Table of maximum gap near the Fermi level and defect formation energy for tantalum interstitials

For 9 tantalum interstitials, the maximum gap near the Fermi level and defect formation energy were calculated with PBEsol using VASP, and the results are given below.

```
crystal	crystal structure	defect	max. gap near the Fermi level (eV)	defect formation energy (eV)
Li3TaO4	Pmn2_1	Ta interstitial, cell of 33 atoms	2.9	5.57
LuScTa2O8	P2	Ta interstitial, cell of 25 atoms	2.7	3.95
LaLuTa2O8	C2	Ta interstitial, cell of 25 atoms	2.5	4.55
YTaO4	P2/c	Ta interstitial, cell of 25 atoms	2.5	4.37
LuYTa2O8	C2	Ta interstitial, cell of 25 atoms	2.4	4.55
LaYTa2O8	P2	Ta interstitial, cell of 25 atoms	2.3	4.31
LiTaO3	R-3	Ta interstitial, cell of 41 atoms	2.3	3.48
BaLi2Ta2O7	I4/mmm	Ta interstitial, cell of 25 atoms	2.1	2.33
Ba2LaTaO6	C2/m	Ta interstitial, cell of 31 atoms	1.6	7.19
```

- The maximum gap near the Fermi level ranges from 1.6 eV for the Ta interstitial in Ba2LaTaO6 to 2.9 eV for the Ta interstitial in Li3TaO4.
- The data give no sign of a clear connection between defect formation energy and maximum gap near the Fermi level.
- A mean maximum gap near the Fermi level of 2.1 eV holds for the 3 crystals that contain lanthanum, and a mean of 2.5 eV for all others.

Neutral defects are assumed throughout, and atoms are exchanged with the pure elements in computing their energies.